### Density of states near the Fermi level, mean nearest-neighbour distance, Fermi velocity and density of crystals that contain vanadium, calculated values

I computed the density of states near the Fermi level, mean nearest-neighbour distance, Fermi velocity and density for 10 crystals that contain vanadium with PBEsol, using VASP, and collect the results in the following table.

| crystal | structure | DOS within 0.2 eV of the Fermi level (states/eV per atom) | mean nearest-neighbour distance (Å) | mean Fermi velocity (×10⁵ m/s) | density (g/cm³) |
|---|---|---|---|---|---|
| Hf2V | P-6m2 | 1.029 | 2.79 | 2.74 | 12.07 |
| VWN2 | P-3m1 | 0.483 | 2.09 | 5.02 | 11.82 |
| TaVCO | P-6m2 | 0.666 | 2.05 | 3.11 | 9.34 |
| VCu2Ge | P4/mmm | 0.533 | 2.54 | 3.25 | 8.30 |
| V2CrFe | P4/mmm | 0.637 | 2.46 | 2.43 | 7.52 |
| VGe2Sb | R3m | 0.750 | 2.57 | 2.50 | 6.90 |
| ZrVN2 | Imm2 | 0.607 | 2.13 | 2.02 | 6.82 |
| VB2 | P6/mmm | 0.393 | 1.91 | 5.01 | 5.23 |
| TiVSi | half-Heusler | 1.090 | 2.57 | 3.21 | 4.04 |
| VAl2 | P6/mmm | 0.931 | 2.55 | 2.40 | 4.03 |

Crystals with a larger mean nearest-neighbour distance mostly have a higher density of states near the Fermi level as well. Not every pair follows this. For VCu2Ge the mean nearest-neighbour distance is 2.54 Å and for TaVCO it is 2.05 Å, so VCu2Ge has the larger mean nearest-neighbour distance, yet the density of states near the Fermi level of VCu2Ge, 0.533 states/eV per atom, is lower than that of TaVCO, 0.666 states/eV per atom. The mean nearest-neighbour distance ranges from 1.91 Å for VB2 up to 2.79 Å for Hf2V.